## Table of volume per atom and density for crystals of two elements

GPAW was used to calculate the volume per atom and density of 12 crystals of two elements with WC, and the results were entered in the table. The mean atomic mass listed for each crystal followed from its formula and was not computed.

```
crystal     structure  mean atomic mass (u)  volume per atom (Å³)  density (g/cm³)
Be2C     antifluorite                    10                  6.79              2.4
MnNi3      Cu3Au type                    58                 10.85              8.8
Cu5W           P6_322                    84                 12.31             11.3
CeO2         fluorite                    57                 13.19              7.2
Al5Mo          P6_322                    38                 15.23              4.2
AuPd           P4/mmm                   152                 16.02             15.7
AuPt           P4/mmm                   196                 16.26             20.0
NbAg3           Fm-3m                   104                 16.89             10.2
Al2Ir          P4/mmm                    82                 16.96              8.0
Si7Sn            Amm2                    39                 21.65              3.0
LaGa6           Pm-3m                    80                 28.81              4.6
Na3In           Fm-3m                    46                 28.83              2.6
```

- In these data, the volume per atom did not follow the density in any recognisable way.
- Densities were computed from the mean atomic mass in u and the volume per atom in Å³: the first was divided by the second, and the quotient was multiplied by 1.6605 to give g/cm³.
- Of the crystals listed, Na3In had the largest volume per atom, 28.83 Å³, and Be2C had the smallest volume per atom, 6.79 Å³.